The band gap and mean nearest-neighbour distance of 10 crystals of space group R-3 that contain oxygen are given in the table below. None of these values is measured: each was calculated with PBE in VASP 6.6.1.

| crystal | band gap (eV) | mean nearest-neighbour distance (Å) |
|---|---|---|
| VCrO3 | 0.000 | 1.98 |
| Sr2ScRuO6 | 0.000 | 2.10 |
| Sr2YRuO6 | 0.235 | 2.11 |
| Sr2LaRuO6 | 0.398 | 2.13 |
| Na2PtO6 | 0.931 | 1.73 |
| MoTe3O12 | 1.627 | 1.93 |
| Sc4Ti3O12 | 2.617 | 2.00 |
| MgCdC2O6 | 3.511 | 1.49 |
| LuScO3 | 4.407 | 2.11 |
| KTaO3 | 4.475 | 2.09 |

For these crystals, the band gap and the mean nearest-neighbour distance seem to vary independently of each other. The mean nearest-neighbour distance is largest for Sr2LaRuO6, at 2.13 Å, and smallest for MgCdC2O6, at 1.49 Å. Going down the group in the series Sr2ScRuO6 2.10 Å, Sr2YRuO6 2.11 Å, Sr2LaRuO6 2.13 Å, the mean nearest-neighbour distance goes up at every step.